The minimum optical phonon frequency, band gap and maximum zone-centre phonon frequency without LO shift shown for these 8 crystals of space group Immm that contain selenium are calculated values, obtained with PBEsol in VASP. One column stands apart: the mean atomic mass follows from the composition, not from the calculations.

<table>
<tr><th>crystal</th><th>mean atomic mass (u)</th><th>min. optical phonon at Γ (cm⁻¹)</th><th>band gap (eV)</th><th>max. phonon at Γ, no LO shift (cm⁻¹)</th></tr>
<tr><td>SnPb2Se3</td><td>128.34</td><td>19.0</td><td>0.000</td><td>134</td></tr>
<tr><td>SnPb2Se2S</td><td>120.52</td><td>−88.0</td><td>0.000</td><td>186</td></tr>
<tr><td>Mg2SnSe3</td><td>67.37</td><td>72.9</td><td>0.538</td><td>238</td></tr>
<tr><td>Mg5Se4S</td><td>46.95</td><td>88.5</td><td>1.778</td><td>312</td></tr>
<tr><td>Ca5Se4S</td><td>54.83</td><td>78.6</td><td>1.887</td><td>264</td></tr>
<tr><td>Sr2PdSe3</td><td>86.43</td><td>−64.6</td><td>0.000</td><td>269</td></tr>
<tr><td>Rb2PtSe2</td><td>104.79</td><td>53.9</td><td>0.897</td><td>219</td></tr>
<tr><td>Ba5Se4S</td><td>103.46</td><td>49.2</td><td>1.850</td><td>191</td></tr>
</table>

No other crystal in the table reaches the minimum optical phonon frequency of Mg5Se4S, 88.5 cm⁻¹, and none falls below that of SnPb2Se2S, −88.0 cm⁻¹. Where the mean atomic mass is higher, the minimum optical phonon frequency is usually lower. Rb2PtSe2 and Sr2PdSe3 do not fit the pattern. The mean atomic mass of Rb2PtSe2, 104.79 u, is higher than that of Sr2PdSe3, 86.43 u, but its minimum optical phonon frequency is higher: 53.9 cm⁻¹ versus −64.6 cm⁻¹.

In the table, negative phonon frequencies stand for imaginary ones. An imaginary frequency means the structure is not stable in this form.